What follows are 11 crystals that contain phosphorus with their volume per atom, minimum optical phonon frequency and formation energy. Every value comes from our own SevenNet-0 calculations in SevenNet 0.13.0.

| crystal | structure | volume per atom (Å³) | min. optical phonon at Γ (cm⁻¹) | formation energy (eV/atom) |
|---|---|---|---|---|
| Ca2PH3O6 | P-62m | 10.8 | 98 | -2.0042 |
| FeNi2MoP2 | Amm2 | 11.8 | -88 | -0.5639 |
| Ta2NbP3 | Amm2 | 16.0 | 70 | -0.9067 |
| Bi4PBrO4 | C2/m | 19.0 | -36 | -0.9260 |
| Al4Ga2As4PN | C222 | 20.3 | 69 | -0.4732 |
| EuZnAlP2 | P2_1/m | 20.3 | 62 | -0.7629 |
| Li3LaSbP | P3m1 | 20.6 | 80 | -0.9242 |
| Al2In3BP6 | Cm | 21.5 | 40 | -0.2261 |
| Ga8Sb3As2P3 | Pm | 24.5 | 51 | -0.2624 |
| In2SbP | P4/mmm | 25.0 | -88 | 0.0814 |
| Al4Bi2SbP | P3m1 | 29.0 | 34 | -0.0874 |

Where the volume per atom is larger, the formation energy is usually higher too. For Li3LaSbP and FeNi2MoP2 the rule breaks down. The volume per atom is 20.6 Å³ for Li3LaSbP and 11.8 Å³ for FeNi2MoP2, while the formation energy is -0.9242 eV/atom for Li3LaSbP and -0.5639 eV/atom for FeNi2MoP2, so the formation energy of Li3LaSbP is lower. The 4 crystals that contain antimony have a mean formation energy of -0.2982 eV/atom. The others average -0.8376 eV/atom. The formation energy ranges from -2.0042 eV/atom for Ca2PH3O6 up to 0.0814 eV/atom for In2SbP. A negative number in this phonon table stands for an imaginary frequency. When one appears, the structure is not stable in this form.